The mean nearest-neighbour distance, density and formation energy shown below were not measured but calculated, with PET-OMat-S in UPET 0.3.1, for 15 crystals of three elements. We should keep in mind that the mean atomic mass is fixed by the formula and is therefore not a calculated result.

```
crystal   structure  mean atomic mass (u)  mean nearest-neighbour distance (Å)  density (g/cm³)  formation energy (eV/atom)
LiNbS2     P6_3/mmc                 40.99                                 2.52            4.242                      −1.322
Nb3CN2         Immm                 53.12                                 2.19            7.831                      −0.832
YFe2Si2      I4/mmm                 51.35                                 2.43            5.725                      −0.684
YGa3N4        P-43m                 44.26                                 2.03            5.510                      −0.631
GaCuSe2        P3m1                 72.80                                 2.41            5.274                      −0.403
GdMgNi4       F-43m                 69.39                                 2.61            8.030                      −0.375
Zr2InCo2     P4/mbm                 83.03                                 2.67            8.069                      −0.371
Zr2GaBi        Amm2                115.29                                 2.80            8.539                      −0.333
Li2AgPb       F-43m                 82.24                                 2.92            7.099                      −0.292
FeNiSi         Cmcm                 47.54                                 2.37            7.154                      −0.292
Mo6SiGe        Pm-3                 84.55                                 2.52            9.378                      −0.244
TaCoSi2        Pmmm                 74.01                                 2.62            9.226                      −0.219
AlIn3Sb4      P-43m                107.31                                 2.78            5.114                      −0.113
Co2NiPt3       Cmmm                126.97                                 2.63           15.726                      −0.099
CoIr3W2        R-3m                167.21                                 2.56           18.836                       0.109
```

There is a clear trend between the mean atomic mass and the formation energy. On the whole, the crystals with a higher mean atomic mass also show a higher formation energy. The comparison of GaCuSe2 with FeNiSi goes against the trend. Although GaCuSe2 has the higher mean atomic mass of the two, 72.80 u rather than 47.54 u, its formation energy is lower: −0.403 eV/atom against −0.292 eV/atom. We see the same kind of exception when we compare Zr2GaBi with TaCoSi2. The mean atomic mass of Zr2GaBi is higher, 115.29 u rather than 74.01 u, but its formation energy is lower, with −0.333 eV/atom for Zr2GaBi and −0.219 eV/atom for TaCoSi2. Reading down the column, we find that the formation energy is highest for CoIr3W2, at 0.109 eV/atom, and lowest for LiNbS2, at −1.322 eV/atom. It can also help to split the table into groups. The 4 crystals that contain cobalt have a mean formation energy of −0.145 eV/atom, while the rest have a mean of −0.502 eV/atom.